# Electron affinity, ionisation energy and minimum direct gap of films that contain phosphorus

Listed below are 7 films that contain phosphorus, each with its electron affinity, ionisation energy and minimum direct gap, all calculated with PBE as implemented in Quantum ESPRESSO.

| crystal | crystal structure | film | electron affinity (eV) | ionisation energy (eV) | minimum direct gap (eV) |
|---|---|---|---|---|---|
| SrCdPbP2(0001) | – | 15 Å, Pb at the surface | 3.096 | 3.5 | 0.360 |
| Pb2PF(11-20) | R-3m | 8.3 Å | 3.578 | 4.0 | 0.423 |
| CaGa2P2(11-20) | P6_3/mmc | 3.9 Å | 3.153 | 3.8 | 0.702 |
| AlGa2SbP2(100) | I-4m2 | 8.1 Å | 4.069 | 4.7 | 0.816 |
| GaBPN(11-20) | R3m | 8.0 Å | 4.313 | 5.2 | 0.877 |
| AlInAsP(11-20) | R3m | 8.2 Å | 3.938 | 5.3 | 1.474 |
| Al2GaP3(010) | Cc | 17.5 Å | 4.431 | 5.6 | 1.635 |

As a rule, though with some exceptions, the crystals with a higher ionisation energy are also those with a larger minimum direct gap. One departure concerns Pb2PF(11-20) and CaGa2P2(11-20). With an ionisation energy of 4.0 eV, Pb2PF(11-20) exceeds CaGa2P2(11-20) (3.8 eV), while its minimum direct gap, at 0.423 eV, is smaller than that of CaGa2P2(11-20), at 0.702 eV. The mean minimum direct gap is 1.308 eV among the 3 crystals that contain aluminium and 0.591 eV among those that do not.